### Calculated Fermi velocity, longitudinal speed of sound and mean nearest-neighbour distance for crystals of two elements

The table below lists the Fermi velocity, longitudinal speed of sound and mean nearest-neighbour distance of 8 crystals of two elements, calculated with r2SCAN in GPAW.

```json
[
  {"crystal": "LiPb (CsCl type)", "mean Fermi velocity (×10⁵ m/s)": 15.08, "longitudinal speed of sound (km/s)": 2.59, "mean nearest-neighbour distance (Å)": 3.071},
  {"crystal": "Au3Pd (Cu3Au type)", "mean Fermi velocity (×10⁵ m/s)": 9.07, "longitudinal speed of sound (km/s)": 3.38, "mean nearest-neighbour distance (Å)": 2.892},
  {"crystal": "AlAg (WC type)", "mean Fermi velocity (×10⁵ m/s)": 10.54, "longitudinal speed of sound (km/s)": 4.80, "mean nearest-neighbour distance (Å)": 2.789},
  {"crystal": "GaRu (CsCl type)", "mean Fermi velocity (×10⁵ m/s)": 5.12, "longitudinal speed of sound (km/s)": 5.92, "mean nearest-neighbour distance (Å)": 2.599},
  {"crystal": "AlRu (CsCl type)", "mean Fermi velocity (×10⁵ m/s)": 5.70, "longitudinal speed of sound (km/s)": 6.87, "mean nearest-neighbour distance (Å)": 2.590},
  {"crystal": "WP (I4_1md)", "mean Fermi velocity (×10⁵ m/s)": 4.95, "longitudinal speed of sound (km/s)": 5.89, "mean nearest-neighbour distance (Å)": 2.458},
  {"crystal": "NbC (WC type)", "mean Fermi velocity (×10⁵ m/s)": 3.69, "longitudinal speed of sound (km/s)": 7.28, "mean nearest-neighbour distance (Å)": 2.271},
  {"crystal": "YB2 (P6/mmm)", "mean Fermi velocity (×10⁵ m/s)": 6.50, "longitudinal speed of sound (km/s)": 8.65, "mean nearest-neighbour distance (Å)": 2.173}
]
```

The mean nearest-neighbour distance and the longitudinal speed of sound show a broad tendency to run in opposite directions. Crystals with a larger mean nearest-neighbour distance mostly have a lower longitudinal speed of sound. Against this tendency, GaRu has a larger mean nearest-neighbour distance than WP (2.599 Å and 2.458 Å) but a higher longitudinal speed of sound (5.92 km/s and 5.89 km/s). The crystals YB2 and LiPb mark the two ends of the range in longitudinal speed of sound, with 8.65 km/s and 2.59 km/s, respectively.